## Crystals of two elements: density, mean nearest-neighbour distance and density of states near the Fermi level

For 11 crystals of two elements, density, mean nearest-neighbour distance and density of states near the Fermi level were computed at the PBE level using VASP and are summarized in the table.

```
crystal           density (g/cm³)  mean nearest-neighbour distance (Å)  DOS within 0.2 eV of the Fermi level (states/eV per atom)
CrB4 (Pnnm)                 4.302                                 1.79                                                      0.088
CoSi (rock salt)            5.707                                 2.33                                                      0.757
Al4Ni3 (C2/m)               4.657                                 2.42                                                      0.506
Co7Cu (P4/mmm)              8.974                                 2.47                                                      1.129
Ta2Se5 (P2/m)               6.239                                 2.52                                                      0.604
TaSi2 (Fddd)                8.876                                 2.55                                                      0.284
Ti2Ag (P6_3/mmc)            6.403                                 2.73                                                      1.320
ScZn (CsCl type)            4.857                                 2.90                                                      0.958
CdAu (WC type)             13.055                                 2.93                                                      0.322
Sc2Tl (P6_3/mmc)            6.948                                 3.00                                                      1.455
Ag2Pb3 (P-3m1)             10.010                                 3.07                                                      0.493
```

- Crystals with a larger mean nearest-neighbour distance tend to have a higher density.
- Compared with Co7Cu, ScZn has a larger mean nearest-neighbour distance (2.90 Å against 2.47 Å), while its density is lower (4.857 g/cm³ against 8.974 g/cm³).
- Ag2Pb3 has the largest mean nearest-neighbour distance in the table (3.07 Å), and CrB4 has the smallest mean nearest-neighbour distance (1.79 Å).
- For ScZn and CdAu, mean nearest-neighbour distance agrees closely (2.90 Å against 2.93 Å), but density does not (4.857 g/cm³ against 13.055 g/cm³).